**Results for crystals that contain nickel: mean nearest-neighbour distance and density**

This table holds calculated mean nearest-neighbour distance and density for 19 crystals that contain nickel. The calculations were done in VASP at the r2SCAN level. The mean atomic mass is given by the formula of each crystal and was not computed.

```json
[
  {"crystal": "Ca2NiN2", "structure": "I4/mmm", "mean nearest-neighbour distance (Å)": 2.0335, "density (g/cm³)": 3.605, "mean atomic mass (u)": 33},
  {"crystal": "Al3NiCu", "structure": "P-3m1", "mean nearest-neighbour distance (Å)": 2.4072, "density (g/cm³)": 4.829, "mean atomic mass (u)": 41},
  {"crystal": "CoNi2PdSi8", "structure": "Cm", "mean nearest-neighbour distance (Å)": 2.3171, "density (g/cm³)": 5.215, "mean atomic mass (u)": 42},
  {"crystal": "CoNiRu2Si8", "structure": "P2/m", "mean nearest-neighbour distance (Å)": 2.3138, "density (g/cm³)": 5.477, "mean atomic mass (u)": 45},
  {"crystal": "LaNiSi", "structure": "I4_1md", "mean nearest-neighbour distance (Å)": 2.5968, "density (g/cm³)": 6.126, "mean atomic mass (u)": 75},
  {"crystal": "SrZrNi2Sb2", "structure": "R3m", "mean nearest-neighbour distance (Å)": 2.6152, "density (g/cm³)": 6.717, "mean atomic mass (u)": 90},
  {"crystal": "Sr2NiWO6", "structure": "Fm-3m", "mean nearest-neighbour distance (Å)": 2.1045, "density (g/cm³)": 6.936, "mean atomic mass (u)": 51},
  {"crystal": "VNi2Si", "structure": "Pmc2_1", "mean nearest-neighbour distance (Å)": 2.3033, "density (g/cm³)": 6.991, "mean atomic mass (u)": 49},
  {"crystal": "Ni8Si6GeSn", "structure": "Amm2", "mean nearest-neighbour distance (Å)": 2.3262, "density (g/cm³)": 7.035, "mean atomic mass (u)": 52},
  {"crystal": "SrNi2BiP", "structure": "I4mm", "mean nearest-neighbour distance (Å)": 2.4972, "density (g/cm³)": 7.291, "mean atomic mass (u)": 89},
  {"crystal": "NiRuSi2", "structure": "P2_1", "mean nearest-neighbour distance (Å)": 2.3644, "density (g/cm³)": 7.460, "mean atomic mass (u)": 54},
  {"crystal": "LaNi2Sn2", "structure": "I4/mmm", "mean nearest-neighbour distance (Å)": 2.6941, "density (g/cm³)": 7.882, "mean atomic mass (u)": 99},
  {"crystal": "Al3CoNiPt", "structure": "Amm2", "mean nearest-neighbour distance (Å)": 2.5018, "density (g/cm³)": 8.594, "mean atomic mass (u)": 66},
  {"crystal": "ZnNi", "structure": "CsCl type", "mean nearest-neighbour distance (Å)": 2.4713, "density (g/cm³)": 8.866, "mean atomic mass (u)": 62},
  {"crystal": "NiRuGe2", "structure": "Pmn2_1", "mean nearest-neighbour distance (Å)": 2.4053, "density (g/cm³)": 8.981, "mean atomic mass (u)": 76},
  {"crystal": "TaVNi6", "structure": "Pmm2", "mean nearest-neighbour distance (Å)": 2.4601, "density (g/cm³)": 10.557, "mean atomic mass (u)": 73},
  {"crystal": "NiPt2IrSi4", "structure": "Pm", "mean nearest-neighbour distance (Å)": 2.3681, "density (g/cm³)": 11.088, "mean atomic mass (u)": 94},
  {"crystal": "CoNiPt2Ge4", "structure": "Pm", "mean nearest-neighbour distance (Å)": 2.3829, "density (g/cm³)": 11.263, "mean atomic mass (u)": 100},
  {"crystal": "InNiAu", "structure": "P3m1", "mean nearest-neighbour distance (Å)": 2.5878, "density (g/cm³)": 12.171, "mean atomic mass (u)": 123}
]
```

Crystals with a higher density mostly have a higher mean atomic mass as well. The tendency does not hold for ZnNi and SrZrNi2Sb2. With 8.866 g/cm³ against 6.717 g/cm³, ZnNi has the higher density, but with 62 u against 90 u, its mean atomic mass is lower. SrZrNi2Sb2 has the heavier atoms and still the lower density. The volume per atom explains this fully: 22.24 Å³ for SrZrNi2Sb2, against 11.62 Å³ for ZnNi. With density given by mean atomic mass over volume per atom, the volume difference wins.